Below are 13 point defects in crystals that contain aluminium with their distance to the site's neighbours, maximum gap near the Fermi level and change in volume per atom, all computed at the r2SCAN level using the unnamed plane-wave code.

\begin{tabular}{lrrrrr}
\hline
crystal & crystal structure & defect & mean distance to neighbours (Å) & max. gap near the Fermi level (eV) & change in volume (\%) \\
\hline
Al2O3 & R-3c & 2.38\% Br & 2.2878 & 6.44 & 4.20 \\
MgAl2O4 & spinel & 3.12\% Se & 2.3588 & 4.60 & 2.80 \\
ScAl2InO6 & R3 & Zn-doped, cell of 40 atoms & 2.0587 & 3.91 & 1.95 \\
NbAlO4 & C2/m & S-doped, cell of 48 atoms & 2.1997 & 3.16 & 2.50 \\
AlBN2 & P3m1 & 25\% Si & 1.8729 & 3.03 & 5.86 \\
AlGa5N6 & Cm & In-doped, cell of 48 atoms & 2.1052 & 2.50 & 1.40 \\
Zn3Al2SnO8 & Cm & Ga-doped, cell of 28 atoms & 1.9283 & 2.21 & 1.15 \\
Sr4TaAlO8 & C2/m & 12.5\% N & 2.0650 & 2.01 & 1.50 \\
AlGa2In2P5 & Cm & Se-doped, cell of 30 atoms & 2.5664 & 1.74 & 1.32 \\
AlN & zinc blende & Ni-doped, cell of 54 atoms & 1.9406 & 1.72 & 0.21 \\
AlAgO2 & R-3m & Se-doped, cell of 52 atoms & 2.3483 & 1.70 & 3.47 \\
Al2GaInSbAs3 & P1 & 25\% Ge & 2.4733 & 0.71 & -1.40 \\
AlGaInSb2P & C222\_1 & Si-doped, cell of 24 atoms & 2.6240 & 0.39 & 0.56 \\
\hline
\end{tabular}

On the whole, entries whose change in volume per atom is larger also show a larger maximum gap near the Fermi level. Compare Se-doped AlAgO2 and In-doped AlGa5N6: Se-doped AlAgO2 has the larger change in volume per atom, 3.47 % against 1.40 %, yet its maximum gap near the Fermi level of 1.70 eV is smaller than the 2.50 eV found for In-doped AlGa5N6. In this set, the change in volume per atom is largest for AlBN2 with 25% Si (5.86 %) and smallest for Al2GaInSbAs3 with 25% Ge (-1.40 %). Mean change in volume per atom: 0.47 % for the 4 crystals that contain gallium, 2.63 % for the others.